### Computed volume per atom and density of states near the Fermi level for crystals of space group Cmmm that contain sulfur

The volume per atom and density of states near the Fermi level of the 8 crystals of space group Cmmm that contain sulfur in the following table are calculated values, obtained with PBE as implemented in GPAW 26.7.0. Unlike the other columns, the mean atomic mass is derived from the formula rather than calculated. Because PBE usually overestimates volumes slightly, the densities it gives are slightly lower than measured.

```json
[
  {"crystal": "NbSO", "volume per atom (Å³)": 15.59, "DOS within 0.2 eV of the Fermi level (states/eV per atom)": 0.53, "mean atomic mass (u)": 46.99},
  {"crystal": "S", "volume per atom (Å³)": 17.13, "DOS within 0.2 eV of the Fermi level (states/eV per atom)": 0.46, "mean atomic mass (u)": 32.06},
  {"crystal": "NbVS4", "volume per atom (Å³)": 19.22, "DOS within 0.2 eV of the Fermi level (states/eV per atom)": 0.70, "mean atomic mass (u)": 45.35},
  {"crystal": "V2S5", "volume per atom (Å³)": 22.12, "DOS within 0.2 eV of the Fermi level (states/eV per atom)": 0.51, "mean atomic mass (u)": 37.45},
  {"crystal": "Hg3SnS4", "volume per atom (Å³)": 22.18, "DOS within 0.2 eV of the Fermi level (states/eV per atom)": 0.25, "mean atomic mass (u)": 106.09},
  {"crystal": "GeSnS4", "volume per atom (Å³)": 22.38, "DOS within 0.2 eV of the Fermi level (states/eV per atom)": 0.16, "mean atomic mass (u)": 53.26},
  {"crystal": "HfSnS4", "volume per atom (Å³)": 23.43, "DOS within 0.2 eV of the Fermi level (states/eV per atom)": 0.08, "mean atomic mass (u)": 70.91},
  {"crystal": "GePbS4", "volume per atom (Å³)": 23.81, "DOS within 0.2 eV of the Fermi level (states/eV per atom)": 0.42, "mean atomic mass (u)": 68.01}
]
```

In general, a larger volume per atom goes along with a lower density of states near the Fermi level in this set. The tendency does not hold for every pair. GePbS4 has the larger volume per atom (23.81 Å³ against 22.38 Å³ for GeSnS4), yet its density of states near the Fermi level of 0.42 states/eV per atom is higher than that of GeSnS4, at 0.16 states/eV per atom.